The table below lists electron affinity, effective electron mass and ionisation energy for 10 single layers. These are calculated values, obtained with r2SCAN using VASP 6.6.1. The atomic positions and cell shapes were taken from a prior PBE relaxation.

```json
[
  {"crystal": "Sb2S3", "electron affinity (eV)": 4.25, "electron mass (mₑ)": 0.216, "ionisation energy (eV)": 5.65},
  {"crystal": "HfSnSeS3", "electron affinity (eV)": 6.24, "electron mass (mₑ)": 0.316, "ionisation energy (eV)": 6.77},
  {"crystal": "Sn2BrN", "electron affinity (eV)": 4.76, "electron mass (mₑ)": 0.289, "ionisation energy (eV)": 5.55},
  {"crystal": "BiSbTe2Se", "electron affinity (eV)": 4.46, "electron mass (mₑ)": 0.112, "ionisation energy (eV)": 5.37},
  {"crystal": "PbSe", "electron affinity (eV)": 3.06, "electron mass (mₑ)": 0.138, "ionisation energy (eV)": 4.68},
  {"crystal": "SnO", "electron affinity (eV)": 2.29, "electron mass (mₑ)": 0.962, "ionisation energy (eV)": 5.67},
  {"crystal": "GeSnO2", "electron affinity (eV)": 2.44, "electron mass (mₑ)": 0.925, "ionisation energy (eV)": 5.65},
  {"crystal": "In2SeS", "electron affinity (eV)": 3.69, "electron mass (mₑ)": 0.230, "ionisation energy (eV)": 5.83},
  {"crystal": "ZrHfTiS6", "electron affinity (eV)": 5.50, "electron mass (mₑ)": 0.578, "ionisation energy (eV)": 6.56},
  {"crystal": "MnBi2Te2Se2", "electron affinity (eV)": 4.47, "electron mass (mₑ)": 0.127, "ionisation energy (eV)": 5.54}
]
```

- Looking at the effective electron mass, the range runs from 0.112 mₑ for BiSbTe2Se up to 0.962 mₑ for SnO.
- The effective electron mass and the ionisation energy broadly move together here. A larger effective electron mass usually means a higher ionisation energy, though not in every case.
- An example that does not fit is SnO against HfSnSeS3: 0.962 mₑ against 0.316 mₑ in effective electron mass, but 5.67 eV against 6.77 eV in ionisation energy, so the ionisation energy of SnO is lower.
- The 5 crystals that contain selenium have a mean effective electron mass of 0.185 mₑ, while the rest average 0.594 mₑ.